This table lists the formation energy and Drude plasma energy of 10 crystals that contain titanium, as calculated with PBEsol in Quantum ESPRESSO 7.5.

| crystal | formation energy (eV/atom) | Drude plasma energy (eV) |
|---|---|---|
| TiMoSi (P3m1) | -0.10 | 3.815 |
| TiAu (P4/nmm) | -0.47 | 4.003 |
| TiAl2Ni (P4/mmm) | -0.56 | 4.313 |
| TiSi2 (Fddd) | -0.67 | 5.160 |
| Ti2RuC2N (P-3m1) | -0.70 | 3.343 |
| TiNbAsC (R3m) | -0.77 | 2.769 |
| TiVN (P4/nmm) | -1.36 | 4.830 |
| Ti2SiN (R3m) | -1.37 | 4.793 |
| Ti2O (CdI2 type) | -1.93 | 3.627 |
| Sc2TiN3 (P-3m1) | -2.07 | 4.521 |

Drude plasma energy ranges from 2.769 eV for TiNbAsC to 5.160 eV for TiSi2. Formation energy shows no clear dependence on Drude plasma energy here. The 3 crystals that contain silicon have a mean Drude plasma energy of 4.589 eV, the others one of 3.915 eV.